The lattice parameter c, minimum optical phonon frequency and volume per atom of crystals of the CdI2 type from calculation

For each of 7 crystals of the CdI2 type, the table gives the lattice parameter c, minimum optical phonon frequency and volume per atom as calculated with r2SCAN in VASP 6.6.1.

| crystal | c (Å) | min. optical phonon at Γ (cm⁻¹) | volume per atom (Å³) |
|---|---|---|---|
| Cr2C | 4.23 | 261.62 | 9.71 |
| V2N | 4.42 | 214.38 | 10.46 |
| MgAl2 | 7.13 | 134.97 | 17.91 |
| Ag2O | 4.88 | 127.42 | 14.24 |
| MnNi2 | 6.03 | 121.42 | 10.38 |
| Co2Rh | 6.21 | 103.65 | 12.11 |
| Co2Ag | 6.51 | 61.99 | 13.08 |

The largest volume per atom in the table belongs to MgAl2 (17.91 Å³), the smallest to Cr2C (9.71 Å³). Crystals with a larger volume per atom mostly have a larger lattice parameter c as well. An exception to this is Ag2O. Its volume per atom (14.24 Å³) is larger than that of Co2Rh (12.11 Å³), yet its lattice parameter c (4.88 Å) is smaller than the 6.21 Å of Co2Rh. The volume per atom hardly differs between V2N (10.46 Å³) and MnNi2 (10.38 Å³), while the lattice parameter c does: 4.42 Å against 6.03 Å.